**Calculated formation energy and minimum direct gap of crystals of 5 elements**

The table below lists the calculated formation energy and minimum direct gap of 11 crystals of 5 elements, obtained with PBE+D3(BJ) in GPAW 26.7.0. Unlike the other columns, the mean atomic mass comes from the chemical formula, not from the calculations.

```
crystal                mean atomic mass (u)  formation energy (eV/atom)  minimum direct gap (eV)
KYScTaO6 (P4mm)                          45                     −3.0773                    2.520
KYTaBiO6 (P4mm)                          61                     −2.4065                    1.687
ZrHfSn3Se5S5 (P3m1)                      79                     −0.8902                    0.814
Ga3In9TeSe6S5 (P31m)                     84                     −0.5182                    0.581
Al2GaIn9Te3Se9 (P31m)                    94                     −0.4307                    0.516
Bi2Sb2Te2SeS3 (Pm)                      109                     −0.2721                    0.759
Bi2Sb2Te2SeS3 (Cm)                      109                     −0.2918                    0.527
Bi2Sb2TeSe4S (Pm)                       114                     −0.3155                    0.370
InBi2SbTe4S2 (Pm)                       123                     −0.3050                    0.533
ScBi2SbTe4Se2 (Pm)                      125                     −0.4834                    0.742
InBi2SbTe3Se3 (Cm)                      127                     −0.2800                    0.354
```

Next, set mean atomic mass against formation energy. On the whole, the crystals with a higher mean atomic mass are those with a higher formation energy. ScBi2SbTe4Se2 runs against this trend. Its mean atomic mass is higher than that of Bi2Sb2Te2SeS3 (Pm) (125 u against 109 u), yet its formation energy is lower (−0.4834 eV/atom against −0.2721 eV/atom). Of all entries, Bi2Sb2Te2SeS3 (Pm) shows the highest formation energy (−0.2721 eV/atom), while KYScTaO6 shows the lowest (−3.0773 eV/atom). Splitting the table helps. For the 8 crystals that contain tellurium, the mean formation energy is −0.3621 eV/atom, and for the remaining ones it is −2.1247 eV/atom.